**Density, formation energy and volume per atom computed for crystals of space group I-4**

Calculated quantities: density, formation energy and volume per atom. Set: 10 crystals of space group I-4. Method: MACE-MPA-0+D3(BJ). Program: MACE.

| crystal | density (g/cm³) | formation energy (eV/atom) | volume per atom (Å³) |
|---|---|---|---|
| MgHgPb2As4 | 6.672 | 0.094 | 29.21 |
| LiIn2CuSe4 | 5.162 | -0.649 | 24.77 |
| ZrHfTiSiSe8 | 6.161 | -0.884 | 21.95 |
| Al2CuAuS4 | 4.736 | -0.756 | 19.40 |
| Be2SiGeAs4 | 4.542 | -0.171 | 19.12 |
| ZrHfTiSiS8 | 4.447 | -1.226 | 18.74 |
| GaCu2BS4 | 4.359 | -0.545 | 15.99 |
| BaCaHfSnO6 | 6.948 | -3.034 | 13.64 |
| BaCaTiSnO6 | 5.716 | -2.878 | 12.78 |
| ZrHfTiSiO8 | 6.297 | -3.387 | 10.41 |

On the whole, formation energy follows volume per atom. Entries with a larger volume per atom mostly show a higher formation energy. ZrHfTiSiSe8 and GaCu2BS4 deviate from this tendency. ZrHfTiSiSe8 has the larger volume per atom of the two (21.95 Å³ against 15.99 Å³), yet its formation energy is lower than that of GaCu2BS4 (-0.884 eV/atom against -0.545 eV/atom). The 3 crystals that contain oxygen have a mean volume per atom of 12.28 Å³. The others have a mean of 21.31 Å³. The largest value of volume per atom is found for MgHgPb2As4, the smallest for ZrHfTiSiO8. The two values are 29.21 Å³ and 10.41 Å³. In the series ZrHfTiSiO8 10.41 Å³, ZrHfTiSiS8 18.74 Å³, ZrHfTiSiSe8 21.95 Å³, one element is replaced by the next one down its group at each step, and the volume per atom rises at every step. The calculations leave open whether every crystal here can be made. Several may exist only on paper.